## Calculated substitution energy and change in volume per atom for vanadium-doped crystals

Below are 11 vanadium-doped crystals with their substitution energy and change in volume per atom. All values were calculated with r2SCAN using the unnamed code.

```
crystal   crystal structure                     defect  substitution energy (eV)  change in volume (%)
Ru                      hcp  V-doped, cell of 36 atoms                     −0.65                 −0.07
Mo3Ge                 Pm-3n  V-doped, cell of 32 atoms                     −0.65                 −0.54
Ta2NbGe6               C222  V-doped, cell of 36 atoms                      0.33                 −0.74
TiAg                 P4/nmm  V-doped, cell of 32 atoms                      0.73                 −0.77
TiCr2           cubic Laves  V-doped, cell of 24 atoms                      0.32                 −0.88
WMo2C3                P-6m2  V-doped, cell of 24 atoms                      0.04                 −0.99
Ge2SnO6                C2/c  V-doped, cell of 36 atoms                     −2.08                 −1.05
MgMoO4                 C2/m  V-doped, cell of 24 atoms                      0.98                 −1.09
TaNbC2                P-6m2  V-doped, cell of 32 atoms                      0.34                 −1.19
Ta2O5                  Cmmm  V-doped, cell of 28 atoms                      2.58                 −1.48
Zr3HfC4               Pm-3m  V-doped, cell of 32 atoms                      1.98                 −1.98
```

On the whole, the change in volume per atom falls as the substitution energy rises. Compare V-doped Ta2NbGe6 with V-doped Ge2SnO6: the substitution energy is 0.33 eV against −2.08 eV, so higher for V-doped Ta2NbGe6, while the change in volume per atom of V-doped Ta2NbGe6 is larger, −0.74 % against −1.05 %. The mean change in volume per atom is −1.39 % over the 3 crystals that contain carbon and −0.83 % over the remainder. V-doped Ru has the largest change in volume per atom (−0.07 %), while V-doped Zr3HfC4 has the smallest change in volume per atom (−1.98 %). The defects are neutral, and their energies are for atoms exchanged with the pure elements.